# Minimum direct gaps across crystals of two elements

I ran G0W0@PBE calculations in VASP on 11 crystals of two elements, and the table below collects their minimum direct gaps. Before these calculations, all structures were relaxed with PBEsol. The column for mean atomic mass is derived from each formula, not computed.

| crystal | structure | minimum direct gap (eV) | mean atomic mass (u) |
|---|---|---|---|
| PtS | P4_2/mmc | 1.34 | 113.6 |
| SrS | rock salt | 4.47 | 59.8 |
| ZrS2 | Fd-3m | 1.07 | 51.8 |
| MgSe | zinc blende | 4.16 | 51.6 |
| LiBr | wurtzite | 7.57 | 43.4 |
| Si7Sn | I-42m | 1.07 | 39.4 |
| Ga2O3 | R-3c | 4.75 | 37.5 |
| Mg3P2 | P-3m1 | 2.54 | 27.0 |
| Al2O3 | R-3 | 8.51 | 20.4 |
| Al2O3 | R-3c | 8.84 | 20.4 |
| SiO2 | P4_2/mnm | 8.17 | 20.0 |

On the whole, a larger minimum direct gap mostly comes with a lower mean atomic mass here. I note an exception in SrS and Si7Sn. The minimum direct gap is 4.47 eV for SrS and 1.07 eV for Si7Sn, and the mean atomic mass is 59.8 u and 39.4 u, so the mean atomic mass of SrS is higher. LiBr compared with Mg3P2 is a further case. Its minimum direct gap is larger (7.57 eV vs. 2.54 eV), and its mean atomic mass is nevertheless higher (43.4 u vs. 27.0 u). Mean minimum direct gap: 7.57 eV for the 4 crystals that contain oxygen, 3.17 eV for all others.